Table of effective hole mass and effective electron mass for crystals of three elements

GPAW was used to calculate effective hole mass and effective electron mass at the rSCAN level for 11 crystals of three elements, and the table reports the values obtained. The crystal structures were relaxed beforehand with PBEsol. Unlike the other quantities, the mean atomic mass requires no calculation of the crystal. It is fixed by the formula.

```json
[
  {"crystal": "BaSr2Cl6 (P-6)", "mean atomic mass (u)": 58, "hole mass (mₑ)": 1.336, "electron mass (mₑ)": 0.58},
  {"crystal": "Ba2SrCl6 (P-62m)", "mean atomic mass (u)": 64, "hole mass (mₑ)": 1.214, "electron mass (mₑ)": 0.57},
  {"crystal": "Na4H3Cl (Pm-3m)", "mean atomic mass (u)": 16, "hole mass (mₑ)": 1.471, "electron mass (mₑ)": 0.49},
  {"crystal": "Al3GaP4 (P-43m)", "mean atomic mass (u)": 34, "hole mass (mₑ)": 0.329, "electron mass (mₑ)": 0.43},
  {"crystal": "Si4SnC5 (P3m1)", "mean atomic mass (u)": 29, "hole mass (mₑ)": 0.593, "electron mass (mₑ)": 0.41},
  {"crystal": "KLi3I4 (Pm-3m)", "mean atomic mass (u)": 71, "hole mass (mₑ)": 0.761, "electron mass (mₑ)": 0.32},
  {"crystal": "GaAlN2 (C2)", "mean atomic mass (u)": 31, "hole mass (mₑ)": 0.495, "electron mass (mₑ)": 0.26},
  {"crystal": "AlGa2N3 (P3m1)", "mean atomic mass (u)": 35, "hole mass (mₑ)": 0.486, "electron mass (mₑ)": 0.22},
  {"crystal": "Cu4SO (P-43m)", "mean atomic mass (u)": 50, "hole mass (mₑ)": 0.409, "electron mass (mₑ)": 0.20},
  {"crystal": "Ga2AsP (P3m1)", "mean atomic mass (u)": 61, "hole mass (mₑ)": 0.202, "electron mass (mₑ)": 0.20},
  {"crystal": "AlGa2As3 (P3m1)", "mean atomic mass (u)": 65, "hole mass (mₑ)": 0.164, "electron mass (mₑ)": 0.08}
]
```

Effective electron mass ranges from 0.08 mₑ for AlGa2As3 to 0.58 mₑ for BaSr2Cl6. In general, where the effective electron mass is larger, the effective hole mass is larger too. Compare Al3GaP4 (effective electron mass 0.43 mₑ, effective hole mass 0.329 mₑ) with GaAlN2 (effective electron mass 0.26 mₑ, effective hole mass 0.495 mₑ). Here the crystal with the larger effective electron mass has the smaller effective hole mass. Averaged over the 3 crystals that contain chlorine, the effective electron mass is 0.55 mₑ. Averaged over the rest, it is 0.27 mₑ.